### Distance to the site's neighbours, substitution energy and change in volume per atom across phosphorus-doped crystals

Each row is one of 11 phosphorus-doped crystals. The columns give distance to the site's neighbours, substitution energy and change in volume per atom. Every value was calculated with PBEsol, using GPAW 26.7.0.

```
crystal    crystal structure                     defect  mean distance to neighbours (Å)  substitution energy (eV)  change in volume (%)
Si3Ge12Sn                 Pm  P-doped, cell of 32 atoms                            2.468                    -0.031                 0.140
Ge                       R-3  P-doped, cell of 32 atoms                            2.439                     0.205                -0.142
Si7C                      R3  P-doped, cell of 32 atoms                            1.937                     0.216                -0.295
Si4Ge3                  Imm2  P-doped, cell of 28 atoms                            2.341                     0.233                -0.706
Si8Ge3Sn                P3m1  P-doped, cell of 36 atoms                            2.397                     0.269                -0.073
SiGe                      Cm  P-doped, cell of 36 atoms                            2.392                     0.270                -0.464
Si9Ge5                   R3m  P-doped, cell of 42 atoms                            2.333                     0.304                -0.788
Si3Ge2                  Imm2  P-doped, cell of 30 atoms                            2.363                     0.366                -0.726
Si3Sn                    R3m  P-doped, cell of 28 atoms                            2.477                     0.409                -0.280
ZnTe             zinc blende  P-doped, cell of 32 atoms                            2.311                     0.915                -2.393
PbSe               rock salt  P-doped, cell of 32 atoms                            2.920                     1.711                -1.281
```

No crystal here exceeds P-doped PbSe in substitution energy, at 1.711 eV. None falls below P-doped Si3Ge12Sn, at -0.031 eV. The change in volume per atom and the substitution energy tend to move in opposite directions. Crystals with a larger change in volume per atom mostly have a lower substitution energy. P-doped Si3Sn goes against this trend. Its change in volume per atom is larger than that of P-doped Si4Ge3, -0.280 % against -0.706 %. Yet its substitution energy is higher, 0.409 eV against 0.233 eV. P-doped Si8Ge3Sn and P-doped Si7C form another exception. P-doped Si8Ge3Sn has the larger change in volume per atom, at -0.073 % against -0.295 %. Yet its substitution energy is higher, at 0.269 eV against 0.216 eV. The 8 crystals that contain silicon have a mean substitution energy of 0.255 eV. The others average 0.944 eV.

The defects are neutral. Their energies refer to atoms exchanged with the pure elements.